### Formation energy, maximum zone-centre phonon frequency without LO shift, lattice parameter a and density across crystals with the Heusler structure that contain iridium

MACE 0.3.16 calculations with MACE-MPA-0 gave the formation energy, maximum zone-centre phonon frequency without LO shift, lattice parameter a and density of the 8 crystals with the Heusler structure that contain iridium set out in the table.

```
crystal	formation energy (eV/atom)	max. phonon at Γ, no LO shift (cm⁻¹)	a (Å)	density (g/cm³)
AlIr2W	-0.1621	242	6.190	16.67
Al2PtIr	-0.8753	283	6.093	12.96
FePd2Ir	0.2427	156	6.214	12.76
FeNi2Ir	0.1239	191	5.842	12.17
LiGa2Ir	-0.5112	326	6.068	10.06
LiZn2Ir	-0.3343	343	6.058	9.86
Al2CuIr	-0.5887	306	5.989	9.58
LiAl2Ir	-0.7386	440	6.025	7.69
```

By and large, the maximum zone-centre phonon frequency without LO shift falls as the density rises. Crystals whose density is higher tend to have a maximum zone-centre phonon frequency without LO shift that is lower. Compare AlIr2W and FePd2Ir. Although AlIr2W has the higher density (16.67 g/cm³, with 12.76 g/cm³ for FePd2Ir), its maximum zone-centre phonon frequency without LO shift is higher, at 242 cm⁻¹ against 156 cm⁻¹.

Density hardly separates Al2PtIr from FePd2Ir (12.96 g/cm³ and 12.76 g/cm³), whereas maximum zone-centre phonon frequency without LO shift does so clearly (283 cm⁻¹ and 156 cm⁻¹). Averaged over the 3 crystals that contain lithium, the maximum zone-centre phonon frequency without LO shift is 370 cm⁻¹. For the remainder the average is 236 cm⁻¹.